### Computed values of Debye temperature, elastic constant C11, elastic constant C44 and estimated Vickers hardness for elemental crystals

I used MACE with MACE-MPA-0 to calculate the Debye temperature, elastic constant C11, elastic constant C44 and estimated Vickers hardness for 6 elemental crystals. The table gives the values I obtained.

```
crystal  structure  elastic Debye temperature (K)  C11 (GPa)  C44 (GPa)  estimated Vickers hardness (GPa)
Sn         diamond                          141.9         48       12.1                                 2
Sn        P6_3/mmc                          172.1         54       16.6                                 2
Ge         diamond                          331.7        112       54.6                                 6
Si         diamond                          561.9        127       67.4                                 7
Si        P6_3/mmc                          583.5        159       43.5                                 8
C          diamond                         1951.3        738      505.3                                61
```

The order of the crystals by Debye temperature is the same as their order by elastic constant C11, for every crystal in the table. Of all the crystals in the table, C has the highest elastic constant C11 (738 GPa) and Sn (diamond) the lowest (48 GPa).